Young's modulus, formation energy and Debye temperature of crystals of four elements

This page collects the calculated Young's modulus, formation energy and Debye temperature of 12 crystals of four elements, obtained with PBEsol in VASP.

| crystal | Young's modulus (GPa) | formation energy (eV/atom) | elastic Debye temperature (K) |
|---|---|---|---|
| TiMo2CN2 (P-6m2) | 579 | -0.93 | 844 |
| Al2Ga3InN6 (P-4m2) | 245 | -0.78 | 611 |
| Mg6WSO12 (R-3) | 202 | -2.37 | 640 |
| Mg2SiSnN4 (I-4) | 197 | -0.86 | 610 |
| InBPN (R3m) | 192 | -0.23 | 531 |
| LaMgNO (P4/mmm) | 180 | -1.83 | 490 |
| Al4NiPt2Ru (Pmmm) | 178 | -0.85 | 358 |
| Al2Ga2InP5 (I-4m2) | 114 | -0.42 | 421 |
| AlTlAsP (R3m) | 81 | -0.12 | 270 |
| GaInSbAs (Pmm2) | 71 | -0.13 | 242 |
| CdHg3TeS3 (P3m1) | 38 | -0.24 | 156 |
| CsKPdF6 (F-43m) | 19 | -2.14 | 169 |

Crystals with a higher Young's modulus mostly have a higher Debye temperature as well. Not all crystals follow this. Al2Ga3InN6 has a higher Young's modulus than Mg6WSO12 (245 GPa against 202 GPa) but a lower Debye temperature (611 K against 640 K). Mean Debye temperature: 617 K for the 5 crystals that contain nitrogen, 322 K for the others.